We calculated the maximum zone-centre phonon frequency without LO shift, volume per atom and shear modulus of 11 crystals that contain nitrogen with MACE-MPA-0 in MACE and list the results below.

| crystal | max. phonon at Γ, no LO shift (cm⁻¹) | volume per atom (Å³) | shear modulus (GPa) |
|---|---|---|---|
| Al6GaInN8 (C2/m) | 756.14 | 9.257 | 154.6 |
| HfW2CN2 (P-3m1) | 439.63 | 10.885 | 83.5 |
| Zr2Ti2CN3 (R-3m) | 581.03 | 11.059 | 152.2 |
| TaNb3C2N2 (R-3m) | 599.46 | 11.152 | 113.9 |
| Hf3NbN4 (P4/mmm) | 492.08 | 11.525 | 120.3 |
| Hf3CN2 (I4/mmm) | 513.17 | 11.823 | 172.6 |
| Zn3N2 (I4/mmm) | 626.23 | 11.972 | 32.5 |
| Si2PbN4 (Pm) | 849.44 | 12.342 | 51.4 |
| Mg4SiGe3N8 (P1) | 780.33 | 12.562 | 61.2 |
| Al4In2As3N3 (Cm) | 623.52 | 17.798 | 35.4 |
| In3AgSe2N2 (P-4m2) | 468.64 | 21.627 | 22.1 |

Crystals with a larger volume per atom tend to have a lower shear modulus. The trend does not hold for Hf3CN2 relative to HfW2CN2. The volume per atom is larger for Hf3CN2 (11.823 Å³) than for HfW2CN2 (10.885 Å³), while the shear modulus is higher for Hf3CN2 (172.6 GPa) than for HfW2CN2 (83.5 GPa). Another counterexample concerns Mg4SiGe3N8 and Zn3N2. Although Mg4SiGe3N8 has the larger volume per atom of the two (12.562 Å³ versus 11.972 Å³), its shear modulus is higher (61.2 GPa versus 32.5 GPa).